# Calculated volume per atom and density for crystals of space group R3m

Here are 11 crystals of space group R3m. For each one the table gives the volume per atom and density. These are calculated values, from PBE runs in VASP. PBE usually gives volumes slightly larger than measured. Densities therefore come out slightly too low.

| crystal | volume per atom (Å³) | density (g/cm³) |
|---|---|---|
| InB4N5 | 7.8 | 4.9 |
| Hg3PbTe2Se2 | 28.1 | 9.0 |
| Ga3BiO7 | 12.9 | 6.2 |
| Cd4TeSeS2 | 29.5 | 5.1 |
| HgSnBiAs | 35.3 | 7.1 |
| MgHfZn3O6 | 12.2 | 6.1 |
| Mn2CoCuSb2 | 17.6 | 7.5 |
| Mg5Zn3Se8 | 20.6 | 4.8 |
| Ga2In2SbP3 | 25.9 | 4.7 |
| AlIn4Sb3N2 | 26.3 | 5.6 |
| GaIn3SbP3 | 27.3 | 4.8 |

Of all the crystals here, HgSnBiAs has the largest volume per atom: 35.3 Å³. At the other end sits InB4N5, with 7.8 Å³. Sorting by density does not sort by volume per atom. In this set they seem unrelated. To find the density, divide the mean atomic mass (in u) by the volume per atom (in Å³). Then multiply by 1.6605 for g/cm³.